### Computed gap between filled and empty levels and maximum atomic spin moment across point defects in crystals that contain nitrogen

The table below lists gap between filled and empty levels and maximum atomic spin moment for 7 point defects in crystals that contain nitrogen, all calculated at the r2SCAN level with VASP 6.6.1. Relaxation of the structures had been done with PBEsol before this step.

| crystal | crystal structure | defect | gap between filled and empty levels (eV) | max. spin moment of an atom (μB) |
|---|---|---|---|---|
| Y3Sc2InN6 | P2/m | Y vacancy (site 1 of 2), cell of 23 atoms | 0.00 | 0.4 |
| NaNO3 | R-3c | Na vacancy, cell of 39 atoms | 0.00 | 0.1 |
| Mg2SiSnN4 | I-4 | Mg-on-Si antisite, cell of 40 atoms | 0.00 | 0.2 |
| Al2PN | P3m1 | P vacancy, −2% biaxial strain in the (0001) plane, cell of 35 atoms | 0.30 | 0.1 |
| GaAlN2 | Cm | Ga vacancy (site 2 of 3), cell of 35 atoms | 0.42 | 0.5 |
| MgSiN2 | I-42d | Mg vacancy, cell of 31 atoms | 0.59 | 0.3 |
| Si3N4 | P31c | Sb-doped, cell of 28 atoms | 0.67 | 0.2 |

Across these crystals, maximum atomic spin moment does not follow gap between filled and empty levels in any obvious way.